Below are PBEsol values of Fermi velocity and density of states near the Fermi level for 16 crystals of two elements, obtained with FLEUR. The underlying crystal structures were obtained by relaxation with r2SCAN. Mean atomic masses are taken from the formulas rather than computed.

```
crystal             mean atomic mass (u)  mean Fermi velocity (×10⁵ m/s)  DOS within 0.2 eV of the Fermi level (states/eV per atom)
CaMg3 (Fm-3m)                      28.25                           6.375                                                      0.599
TiN (zinc blende)                  30.94                           4.974                                                      0.443
VS (WC type)                       41.50                           3.463                                                      0.760
CuS (zinc blende)                  47.80                           4.977                                                      0.809
AlCu3 (I4/mmm)                     54.41                           9.520                                                      0.320
MnCo (WC type)                     56.94                           3.187                                                      1.310
NbP (WC type)                      61.94                           3.049                                                      0.307
MgPd (CsCl type)                   65.36                           6.138                                                      0.427
V3W (Fm-3m)                        84.17                           4.335                                                      1.391
YbSi (Cmcm)                       100.57                           0.862                                                      2.307
Pd3Sn (I4/mmm)                    109.49                           7.816                                                      0.352
InAg3 (Cu3Au type)                109.61                          12.403                                                      0.299
In3Ag (Cmmm)                      113.08                          11.252                                                      0.401
TaMo3 (Fm-3m)                     117.20                           6.878                                                      0.493
IrRu (WC type)                    146.64                           5.489                                                      0.890
InAu3 (Fm-3m)                     176.43                          13.057                                                      0.294
```

Where the Fermi velocity is higher, the density of states near the Fermi level is usually lower. The trend does not hold for CaMg3 and NbP: with a higher Fermi velocity (6.375 ×10⁵ m/s against 3.049 ×10⁵ m/s), CaMg3 has a higher density of states near the Fermi level (0.599 states/eV per atom against 0.307 states/eV per atom).